# Calculated substitution energy and change in volume per atom of indium-doped crystals that contain platinum

Using VASP, the substitution energy and change in volume per atom were calculated at the PBEsol level for 13 indium-doped crystals that contain platinum, and the values are summarised in the following table.

| crystal | crystal structure | defect | substitution energy (eV) | change in volume (%) |
|---|---|---|---|---|
| Li2PtH4 | I4/mmm | In-doped, cell of 28 atoms | 2.9 | 7.635 |
| PdPtSi | C2/m | In-doped, cell of 24 atoms | 2.4 | 2.459 |
| NiPtSi | P-62m | In-doped, cell of 27 atoms | 1.4 | 2.450 |
| Mg2Pt3O8 | R-3m | In-doped, cell of 26 atoms | 3.1 | 2.333 |
| Al6CuPt | P4/mmm | In-doped, cell of 32 atoms | 0.6 | 1.868 |
| LaZnPt2 | P6_3/mmc | In-doped, cell of 24 atoms | 0.4 | 1.862 |
| Al2Pt | antifluorite | In-doped, cell of 24 atoms | 0.9 | 1.731 |
| Al4CuPt3 | R3 | In-doped, cell of 32 atoms | 1.5 | 1.672 |
| PtBiSb | R3 | In-doped, cell of 24 atoms | 0.6 | 0.179 |
| CdPt3 | Cu3Au type | In-doped, cell of 32 atoms | −0.7 | 0.139 |
| Cs2PtBr6 | Fm-3m | In-doped, cell of 36 atoms | −1.0 | −0.141 |
| TlPt5Si | P4/mmm | In-doped, +2.25% biaxial strain in the (001) plane, cell of 28 atoms | −1.4 | −0.408 |
| PtBi2 | P31m | In-doped, cell of 27 atoms | 0.1 | −0.498 |

Values of the substitution energy range from −1.4 eV for In-doped TlPt5Si to 3.1 eV for In-doped Mg2Pt3O8. Broadly speaking, the change in volume per atom follows the substitution energy: where one is higher, the other is usually larger. In-doped Al4CuPt3 and In-doped Al6CuPt depart from this pattern: with 1.5 eV against 0.6 eV, In-doped Al4CuPt3 has the higher substitution energy, yet its change in volume per atom of 1.672 % is smaller than the 1.868 % found for In-doped Al6CuPt. In-doped Mg2Pt3O8 and In-doped PdPtSi likewise run against the trend, since In-doped Mg2Pt3O8 has the higher substitution energy (3.1 eV against 2.4 eV) but a smaller change in volume per atom (2.333 % against 2.459 %). The energies given are for neutral defects, with the pure elements serving as the source and sink of atoms.